## Elastic constant C44, bulk modulus and maximum zone-centre phonon frequency without LO shift for crystals of four elements

The table below gives calculated elastic constant C44, bulk modulus and maximum zone-centre phonon frequency without LO shift for 10 crystals of four elements, obtained with SevenNet-l3i5 as implemented in SevenNet 0.13.0. Please note that the mean atomic mass is fixed by the formula alone and is not one of the calculated quantities.

```
crystal      structure  C44 (GPa)  mean atomic mass (u)  bulk modulus (GPa)  max. phonon at Γ, no LO shift (cm⁻¹)
HfTi4NbN6         P3m1      144.2                    46               272.8                                   591
LaLuAl2O6        P-3m1      115.4                    46               161.5                                   810
BaSrTa2O6       P4/mmm       45.4                    68               182.0                                   603
TiZn2SiO6       P4/mmm       72.1                    30               209.8                                   956
La4FeRu3Si4      I-42m       20.9                    86                65.7                                   377
Zn3Sn2PbP6       P-4m2       33.5                    69                59.4                                   316
Al3SbAsP          P3m1       25.8                    51                60.2                                   389
SrMnWO6           P312       32.5                    47                91.2                                   738
Zn3CdSe2S2        P3m1       17.0                    66                57.8                                   297
TlBiSeS         P4/mmm       10.8                   131                50.5                                   138
```

Across the set, maximum zone-centre phonon frequency without LO shift ranges from 138 cm⁻¹ for TlBiSeS to 956 cm⁻¹ for TiZn2SiO6. There is a broad tendency for a higher bulk modulus to go with a higher maximum zone-centre phonon frequency without LO shift.

The trend does not hold for HfTi4NbN6 and LaLuAl2O6. Although HfTi4NbN6 has the higher bulk modulus of the two (272.8 GPa versus 161.5 GPa), its maximum zone-centre phonon frequency without LO shift of 591 cm⁻¹ is lower than that of LaLuAl2O6 (810 cm⁻¹). The 4 crystals that contain oxygen have a mean maximum zone-centre phonon frequency without LO shift of 777 cm⁻¹. For the remaining entries the mean is 351 cm⁻¹.